The mean nearest-neighbour distance, surface energy, work function and density of states near the Fermi level of 10 films with (001) faces in this table come from r2SCAN+rVV10 calculations in the unnamed plane-wave code.

```
crystal	crystal structure	film	mean nearest-neighbour distance (Å)	surface energy (J/m²)	work function (eV)	DOS within 0.2 eV of the Fermi level (states/eV per atom)
Ga4Ni3(001)	C2/m	4.6 Å	2.37	1.5	4.55	0.545
ThSb(001)	rock salt	9.4 Å	3.09	0.8	3.26	0.569
ZrRuP(001)	Pnma	14.6 Å	2.49	2.7	3.48	0.687
NiPdSiGe(001)	P2_1/m	12.0 Å	2.34	1.6	4.74	0.360
Hf2Cd(001)	I4/mmm	13.7 Å	3.05	2.9	4.35	1.101
NiSn(001)	Pnma	8.7 Å	2.52	1.4	4.39	0.629
ZrAg(001)	P4/nmm	13.1 Å	2.88	2.7	4.14	0.992
Cu(001)	fcc	19.6 Å	2.50	2.1	4.63	0.308
Sr2FeO3(001)	Immm	12.4 Å	2.16	0.9	1.36	0.199
NiSi(001)	Pnma	11.0 Å	2.26	2.3	4.54	0.347
```

No clear trend links the density of states near the Fermi level to the work function in these crystals.